**Formation energy, maximum atomic spin moment and mean nearest-neighbour distance for a set of crystals that contain praseodymium**

The formation energy, maximum atomic spin moment and mean nearest-neighbour distance given below were computed for 9 crystals that contain praseodymium at the PBEsol level, with the unnamed plane-wave code used for all runs.

<table>
<tr><th>crystal</th><th>structure</th><th>formation energy (eV/atom)</th><th>max. spin moment of an atom (μB)</th><th>mean nearest-neighbour distance (Å)</th></tr>
<tr><td>LaPrZn6Si4</td><td>P6/mmm</td><td>−0.1961</td><td>2.077</td><td>2.6475</td></tr>
<tr><td>PrBi2BrO4</td><td>P4/mmm</td><td>−2.0031</td><td>1.758</td><td>2.4193</td></tr>
<tr><td>Pr2TiCdO6</td><td>Fm-3m</td><td>−2.5389</td><td>2.021</td><td>2.1062</td></tr>
<tr><td>Pr2TiCoO6</td><td>Fm-3m</td><td>−2.7708</td><td>2.114</td><td>2.0445</td></tr>
<tr><td>KPrH2</td><td>P-3m1</td><td>−0.1719</td><td>2.081</td><td>2.5409</td></tr>
<tr><td>PrSmO3</td><td>P2/m</td><td>−3.3166</td><td>5.102</td><td>2.3113</td></tr>
<tr><td>PrBi2IO4</td><td>P4/mmm</td><td>−1.9471</td><td>1.795</td><td>2.4437</td></tr>
<tr><td>Pr2TiNiO6</td><td>Fm-3m</td><td>−2.7179</td><td>2.030</td><td>2.0695</td></tr>
<tr><td>Pr2TiZnO6</td><td>Fm-3m</td><td>−2.8057</td><td>1.971</td><td>2.0762</td></tr>
</table>

Where a crystal has a larger mean nearest-neighbour distance than another, its formation energy is in most cases higher as well. An exception is found for PrSmO3 and Pr2TiNiO6: PrSmO3 has the larger mean nearest-neighbour distance of the two (2.3113 Å against 2.0695 Å), yet its formation energy is lower (−3.3166 eV/atom against −2.7179 eV/atom).